Results for point defects in crystals that contain silicon: density of states near the Fermi level and change in volume per atom

The table lists the density of states near the Fermi level and change in volume per atom of 18 point defects in crystals that contain silicon, calculated with PBEsol in VASP.

```
crystal     crystal structure                      defect  DOS within 0.4 eV of the Fermi level (states/eV per atom)  change in volume (%)
Si5Sn3                   P3m1                    8.33% Al                                                      0.180                  −1.3
CoRuSi                  P-62m  Ni-doped, cell of 27 atoms                                                      1.125                  −0.8
Si3Sn2C                  P3m1  Bi-doped, cell of 24 atoms                                                      0.222                   0.1
MnCo2Si               Heusler  Al-doped, cell of 32 atoms                                                      0.389                   0.4
Zr2CuAgSi4              P-4m2  Cd-doped, cell of 32 atoms                                                      0.314                   0.5
Co4SiGe                Pmc2_1                    12.5% Fe                                                      1.041                   0.6
Ni2PtIrSi4                 Pm                    6.25% Ge                                                      0.300                   0.6
Zr2TiNiSi4                 Pm                    12.5% Ga                                                      0.536                   1.1
Ti3TaSi4                 Pmmm  As-doped, cell of 32 atoms                                                      0.593                   1.3
TiNiSi2                P4/mmm                    12.5% Zr                                                      0.499                   2.0
SiSn                     R-3m  Sb-doped, cell of 28 atoms                                                      0.265                   2.4
Mo2Si3Ge                 Amm2                    8.33% In                                                      0.204                   2.7
CaSi                     Cmcm                      25% Ga                                                      0.382                   2.8
CoNiSi4                P4/mmm  Zn-doped, cell of 24 atoms                                                      0.260                   3.7
NiPt3Si4                   Pm                      25% As                                                      0.336                   3.9
NiSi2                fluorite  Sb-doped, cell of 24 atoms                                                      0.314                   4.3
TiVSi2                   Cmmm   Y-doped, cell of 32 atoms                                                      0.716                   6.4
MoSiC2                 P6_3mc                       25% P                                                      0.512                  11.3
```

No clear relation between the change in volume per atom and the density of states near the Fermi level is seen in this table. The change in volume per atom ranges from −1.3 % for Si5Sn3 with 8.33% Al to 11.3 % for MoSiC2 with 25% P.